The table lists 9 crystals of space group I4_1md with their density, band gap and mean nearest-neighbour distance. We calculated these values with TPSS, using VASP.

```
crystal	density (g/cm³)	band gap (eV)	mean nearest-neighbour distance (Å)
WAs	13.28	0.000	2.5537
TaAs	12.22	0.000	2.6117
NbAs	7.88	0.000	2.6300
HfTiO4	6.92	2.399	1.9828
GeSnO4	6.38	0.950	1.9349
SiGeO4	5.17	2.858	1.7964
In2TeS2	4.20	1.688	2.5539
Ga2TeS2	4.15	2.243	2.3647
Al2TeS2	3.15	2.846	2.3464
```

A larger mean nearest-neighbour distance usually goes with a smaller band gap in this set. Ga2TeS2 and GeSnO4 run against this trend. Ga2TeS2 has the larger mean nearest-neighbour distance (2.3647 Å against 1.9349 Å). Yet its band gap is larger (2.243 eV against 0.950 eV). The mean nearest-neighbour distance spans from 1.7964 Å for SiGeO4 to 2.6300 Å for NbAs. The mean nearest-neighbour distance barely separates WAs (2.5537 Å) from In2TeS2 (2.5539 Å). The band gap does, with 0.000 eV against 1.688 eV. The mean nearest-neighbour distance increases monotonically in Al2TeS2 2.3464 Å, Ga2TeS2 2.3647 Å, In2TeS2 2.5539 Å, where one element goes down its group.